Values of minimum direct gaps for crystals of two elements

For 11 crystals of two elements, the table gives the minimum direct gaps as calculated with MS2 in GPAW. Before these calculations, the structures were relaxed with PBE. The mean atomic mass comes from the formula, not from the calculations.

<table>
<tr><th>crystal</th><th>mean atomic mass (u)</th><th>minimum direct gap (eV)</th></tr>
<tr><td>BN (wurtzite)</td><td>12.41</td><td>8.951</td></tr>
<tr><td>SiO2 (P6_222)</td><td>20.03</td><td>6.142</td></tr>
<tr><td>Al2O3 (R-3)</td><td>20.39</td><td>6.127</td></tr>
<tr><td>HfO2 (fluorite)</td><td>70.16</td><td>3.950</td></tr>
<tr><td>GeO2 (P3_221)</td><td>34.88</td><td>3.666</td></tr>
<tr><td>TiO2 (P4_2/mnm)</td><td>26.62</td><td>2.236</td></tr>
<tr><td>WN2 (P6_3/mmc)</td><td>70.62</td><td>1.770</td></tr>
<tr><td>GaN (zinc blende)</td><td>41.87</td><td>1.644</td></tr>
<tr><td>FeF2 (P4_2/mnm)</td><td>31.28</td><td>1.551</td></tr>
<tr><td>ScN (rock salt)</td><td>29.48</td><td>1.266</td></tr>
<tr><td>GaAs (zinc blende)</td><td>72.32</td><td>0.526</td></tr>
</table>

Of the crystals listed, BN has the largest minimum direct gap, at 8.951 eV, and GaAs the smallest minimum direct gap, at 0.526 eV. Crystals with a larger minimum direct gap tend to have a lower mean atomic mass. A counterexample is HfO2, whose minimum direct gap of 3.950 eV is larger than the 1.266 eV of ScN, while its mean atomic mass, 70.16 u, is higher than the 29.48 u found for ScN.